Maximum zone-centre phonon frequency without LO shift, minimum optical phonon frequency and band gap in crystals that contain oxygen

Calculations with PBE, performed in VASP, provide the maximum zone-centre phonon frequency without LO shift, minimum optical phonon frequency and band gap of 6 crystals that contain oxygen, which are shown in the table.

| crystal | structure | max. phonon at Γ, no LO shift (cm⁻¹) | min. optical phonon at Γ (cm⁻¹) | band gap (eV) |
|---|---|---|---|---|
| ZrSO | half-Heusler | 359.1 | −47 | 1.2 |
| Ba2TiTaO6 | P4/mmm | 578.6 | 98 | 0.0 |
| AlGaCu2O4 | P2/m | 702.7 | 89 | 1.3 |
| BaCaLuAsO6 | F-43m | 756.1 | −124 | 3.1 |
| In2WO6 | P4_2/mnm | 798.3 | 63 | 1.4 |
| HfSiO4 | F-43m | 1055.4 | 52 | 4.8 |

- Crystals with a larger band gap tend to have a higher maximum zone-centre phonon frequency without LO shift as well, although the relation is not strict.
- The comparison of ZrSO with Ba2TiTaO6 runs against this pattern. Although ZrSO has a larger band gap (1.2 eV versus 0.0 eV), its maximum zone-centre phonon frequency without LO shift of 359.1 cm⁻¹ is lower than that of Ba2TiTaO6 (578.6 cm⁻¹).
- Among the crystals in the table, HfSiO4 has the largest band gap, at 4.8 eV, and Ba2TiTaO6 the smallest, at 0.0 eV.

Imaginary phonon frequencies are listed in the table as negative numbers. Where such a value appears, the structure is not stable in the form given.